**Computed minimum direct gap and electronic permittivity across crystals of two elements**

Each of the 11 crystals of two elements in the table was calculated with PBE+D3(BJ) in Quantum ESPRESSO, and the rows give the resulting minimum direct gap and electronic permittivity. The geometries come from a prior relaxation with PBE, a method other than the one used for the properties.

| crystal | structure | minimum direct gap (eV) | electronic relative permittivity |
|---|---|---|---|
| SiO2 | P3_221 | 6.00 | 2.4 |
| SiO2 | rutile | 5.08 | 3.5 |
| CsI | CsCl type | 3.77 | 3.2 |
| MgO | wurtzite | 3.43 | 3.0 |
| GaN | NiAs type | 1.35 | 9.3 |
| NaCl | rock salt | 5.02 | 2.5 |
| SiC | wurtzite | 3.95 | 7.1 |
| GaN | wurtzite | 1.73 | 6.0 |
| SiO2 | P6_222 | 5.76 | 2.4 |
| SrCl2 | fluorite | 5.52 | 2.9 |
| CsCl | CsCl type | 5.01 | 2.7 |

In most pairs of crystals, the one with the higher electronic permittivity has the smaller minimum direct gap. Compare SiO2 (rutile) with MgO: although SiO2 (rutile) has the higher electronic permittivity, 3.5 as opposed to 3.0, its minimum direct gap (5.08 eV) is larger than that of MgO (3.43 eV).